Crystals that contain oxygen compared by shear modulus, bulk modulus and elastic constant C11

This table gathers the shear modulus, bulk modulus and elastic constant C11 of 12 crystals that contain oxygen, all computed at the HSE06 level with VASP 6.6.1.

| crystal | structure | shear modulus (GPa) | bulk modulus (GPa) | C11 (GPa) |
|---|---|---|---|---|
| GaBiTeO6 | P312 | 70 | 152.3 | 281.2 |
| GaWBiO6 | P312 | 66 | 152.5 | 283.7 |
| Sr2LuFeO6 | Fm-3m | 81 | 154.3 | 303.9 |
| GaBiSeO6 | P312 | 73 | 159.2 | 296.7 |
| Ga2CuAgO4 | P-6m2 | 54 | 161.8 | 251.6 |
| GaBiSO6 | P312 | 77 | 172.8 | 324.2 |
| MgGa2O4 | spinel | 86 | 188.5 | 255.9 |
| NbAlPb2O6 | Fm-3m | 98 | 189.7 | 290.1 |
| SiGeSn2O8 | I-4m2 | 87 | 219.4 | 380.1 |
| ZrHfSiGeO8 | I-4m2 | 103 | 226.6 | 407.7 |
| TaAgO3 | cubic perovskite | 106 | 227.5 | 467.9 |
| Hf2SiGeO8 | I-4m2 | 107 | 233.3 | 424.8 |

As a rule, though not without exceptions, the elastic constant C11 rises with the shear modulus. The trend fails for MgGa2O4 against GaBiSeO6: MgGa2O4 leads in shear modulus (86 GPa against 73 GPa), but its elastic constant C11 is lower (255.9 GPa against 296.7 GPa).

These calculations do not reveal whether each crystal can be made in practice. Some of the structures considered here are purely hypothetical.